The table lists the density of states near the Fermi level and lattice parameter a of 7 crystals of space group P4/mmm that contain silver, calculated with LDA in Quantum ESPRESSO. Mean atomic mass comes from the formula, not from the calculations.

```
crystal     mean atomic mass (u)  DOS within 0.2 eV of the Fermi level (states/eV per atom)  a (Å)
ZnIn2AgPt4                   148                                                       0.23  4.060
In2CuAgPt4                   148                                                       0.24  4.020
InAgO                         80                                                       0.21  3.350
In2AgAuPt4                   164                                                       0.19  4.062
LiIn2AgPt4                   141                                                       0.27  4.021
InCuAg2                       99                                                       0.28  3.919
MnNiAg2                       82                                                       0.58  3.187
```

Where the mean atomic mass is higher, the lattice parameter a is mostly larger as well. One exception: In2CuAgPt4 has a higher mean atomic mass than LiIn2AgPt4 (148 u against 141 u), while its lattice parameter a is smaller (4.020 Å against 4.021 Å).